Net spin moment per atom and band gap of crystals that contain fluorine

Using VASP with MS2, I calculated the net spin moment per atom and band gap of 6 crystals that contain fluorine, as listed below. Before these runs, the structures had already been relaxed with PBEsol. I took the mean atomic mass directly from the formula, as it did not come out of the calculations.

```
crystal           net moment per atom (μB)  mean atomic mass (u)  band gap (eV)
MnCoF4 (Cmmm)                        0.333                 31.64            1.5
CrMoN3F3 (Cm)                        0.125                 30.87            0.0
K3CoF6 (Fm-3m)                       0.000                 29.02            2.9
K2NaCoF6 (F-43m)                     0.400                 27.41            0.0
Na3CoF6 (Fm-3m)                      0.400                 24.19            0.0
Li2MnO2F (Cc)                        0.667                 19.97            0.8
```

- The smallest net spin moment per atom belonged to K3CoF6 (0.000 μB) and the largest net spin moment per atom to Li2MnO2F (0.667 μB).
- Crystals with a higher mean atomic mass mostly had a smaller net spin moment per atom.
- This did not hold for MnCoF4 compared with K3CoF6. With a higher mean atomic mass of 31.64 u against 29.02 u, MnCoF4 still had a larger net spin moment per atom, 0.333 μB against 0.000 μB.